For 9 crystals of space group Immm, the densities of states near the Fermi level were calculated with TPSS using VASP. The results are collected in the following table. Prior to these calculations, the structures had been relaxed with PBEsol. Mean atomic masses are also listed. They follow from the formula of each crystal rather than from the calculations.

| crystal | mean atomic mass (u) | DOS within 0.2 eV of the Fermi level (states/eV per atom) |
|---|---|---|
| Zr2TiN3 | 45.4 | 0.390 |
| Zr2VN3 | 45.9 | 0.387 |
| NiCu2Rh2 | 78.3 | 1.325 |
| PtRu3 | 124.6 | 1.407 |
| Co2NiCu2 | 60.7 | 0.843 |
| Ag8S | 99.4 | 0.179 |
| Cd2SnTeSe2 | 104.8 | 0.192 |
| Li8S | 9.7 | 0.340 |
| Ti2VC3 | 30.5 | 0.326 |

The density of states near the Fermi level ranges from 0.179 states/eV per atom for Ag8S to 1.407 states/eV per atom for PtRu3. No clear relation between density of states near the Fermi level and mean atomic mass can be seen in this table.